Crystals of space group P4/mmm: calculated mean nearest-neighbour distance, formation energy and density

For 10 crystals of space group P4/mmm we calculated the mean nearest-neighbour distance, formation energy and density with r2SCAN, using the unnamed code. The results are collected in the table below. Unlike the other columns, the mean atomic mass needs no calculation, since the formula alone determines it.

```json
[
  {"crystal": "CaCuS2", "mean nearest-neighbour distance (Å)": 2.47, "formation energy (eV/atom)": -1.19, "mean atomic mass (u)": 41.9, "density (g/cm³)": 3.505},
  {"crystal": "Y2NiSiS6", "mean nearest-neighbour distance (Å)": 2.41, "formation energy (eV/atom)": -1.01, "mean atomic mass (u)": 45.7, "density (g/cm³)": 4.104},
  {"crystal": "KTi2FeO6", "mean nearest-neighbour distance (Å)": 2.05, "formation energy (eV/atom)": -2.36, "mean atomic mass (u)": 28.7, "density (g/cm³)": 4.233},
  {"crystal": "Sr2ZrTiO6", "mean nearest-neighbour distance (Å)": 2.15, "formation energy (eV/atom)": -3.49, "mean atomic mass (u)": 41.0, "density (g/cm³)": 5.208},
  {"crystal": "Li2TaNbO6", "mean nearest-neighbour distance (Å)": 2.12, "formation energy (eV/atom)": -2.69, "mean atomic mass (u)": 38.4, "density (g/cm³)": 5.243},
  {"crystal": "Cd3SnTe2S2", "mean nearest-neighbour distance (Å)": 2.85, "formation energy (eV/atom)": -0.43, "mean atomic mass (u)": 96.9, "density (g/cm³)": 6.316},
  {"crystal": "SnPb3Te2S2", "mean nearest-neighbour distance (Å)": 3.10, "formation energy (eV/atom)": -0.43, "mean atomic mass (u)": 132.5, "density (g/cm³)": 7.183},
  {"crystal": "SrHf2PbO6", "mean nearest-neighbour distance (Å)": 2.23, "formation energy (eV/atom)": -3.17, "mean atomic mass (u)": 74.8, "density (g/cm³)": 8.848},
  {"crystal": "AgMo3", "mean nearest-neighbour distance (Å)": 2.72, "formation energy (eV/atom)": 0.47, "mean atomic mass (u)": 98.9, "density (g/cm³)": 10.198},
  {"crystal": "Pt2B", "mean nearest-neighbour distance (Å)": 2.33, "formation energy (eV/atom)": -0.11, "mean atomic mass (u)": 133.7, "density (g/cm³)": 17.136}
]
```

- The table shows a positive tendency between mean atomic mass and formation energy. A higher mean atomic mass mostly comes with a higher formation energy.
- When Sr2ZrTiO6 and KTi2FeO6 are compared, the tendency is reversed: Sr2ZrTiO6 has the higher mean atomic mass, 41.0 u against 28.7 u, yet its formation energy is lower, −3.49 eV/atom against −2.36 eV/atom.
- The highest formation energy in the table belongs to AgMo3, and the lowest formation energy belongs to Sr2ZrTiO6.